**Minimum direct gap, ionisation energy and electron affinity in a set of films that contain gallium**

Here are 8 films that contain gallium. The columns show minimum direct gap, ionisation energy and electron affinity. These are calculated values. The method is MS2, and the program is GPAW 26.7.0. The structures came from an earlier relaxation. That relaxation used PBEsol.

| crystal | crystal structure | film | minimum direct gap (eV) | ionisation energy (eV) | electron affinity (eV) |
|---|---|---|---|---|---|
| GaAs(110) | zinc blende | 10.0 Å | 1.4 | 5.113 | 4.256 |
| Al4GaP5(100) | I-4 | 13.0 Å | 1.4 | 5.738 | 4.659 |
| GaIn3As2P2(010) | Cm | 8.3 Å | 1.5 | 5.280 | 3.926 |
| GaAlAs2(010) | Cm | 8.0 Å | 1.7 | 5.420 | 4.152 |
| GaN(110) | zinc blende | 11.1 Å | 1.8 | 5.899 | 4.149 |
| GaAlP2(11-20) | R3m | 7.7 Å | 1.9 | 5.877 | 4.276 |
| GaP(11-20) | wurtzite | 7.7 Å | 2.1 | 5.785 | 3.773 |
| Al2GaP3(11-20) | P3m1 | 3.9 Å | 2.6 | 6.179 | 3.711 |

- There is a trend here. Where the minimum direct gap is larger, the ionisation energy is mostly higher as well.
- Not every pair fits. GaP(11-20) has the larger minimum direct gap, 2.1 eV compared with 1.8 eV for GaN(110). Its ionisation energy, 5.785 eV, is lower than the 5.899 eV of GaN(110).
- Among these crystals, Al2GaP3(11-20) has the highest ionisation energy. GaAs(110) has the lowest one.